# Films with (010) faces: electron affinity, ionisation energy and minimum direct gap

I ran HSEsol calculations in VASP on 9 films with (010) faces to get their electron affinity, ionisation energy and minimum direct gap. The table gives the results. The crystal structures were relaxed beforehand with r2SCAN, not with the method used here.

| crystal | crystal structure | film | electron affinity (eV) | ionisation energy (eV) | minimum direct gap (eV) |
|---|---|---|---|---|---|
| MgV2O6(010) | C2/m | 6.9 Å | 4.521 | 8.82 | 4.294 |
| Sc2HfGeO7(010) | Cm | 8.8 Å | 2.320 | 7.89 | 5.569 |
| Cu2GeS3(010) | Cc | 5.6 Å | 5.237 | 5.95 | 1.354 |
| TiGeO4(010) | Cmmm | 9.8 Å | 6.353 | 8.61 | 2.257 |
| BaAg2SnS4(010) | I222 | 10.7 Å | 3.889 | 6.08 | 2.196 |
| Li2TiO3(010) | C2/c | 4.3 Å | 3.323 | 7.13 | 3.808 |
| B3SbAs2(010) | Imm2 | 20.9 Å | 4.565 | 5.18 | 1.736 |
| Cd2Hg3Te3Se2(010) | Cm | 6.9 Å | 4.057 | 5.72 | 1.663 |
| ZrTiO4(010) | P2_1/m | 7.7 Å | 3.130 | 8.50 | 5.373 |

The minimum direct gap ranges from 1.354 eV for Cu2GeS3(010) to 5.569 eV for Sc2HfGeO7(010). I see the minimum direct gap and the ionisation energy rising together in most cases: a crystal with a larger minimum direct gap usually has a higher ionisation energy. Sc2HfGeO7(010) does not fit this: its minimum direct gap is larger than that of MgV2O6(010) (5.569 eV against 4.294 eV), yet its ionisation energy is lower (7.89 eV against 8.82 eV). Averaged over the 5 crystals that contain oxygen, the minimum direct gap is 4.260 eV. For the rest it is 1.737 eV.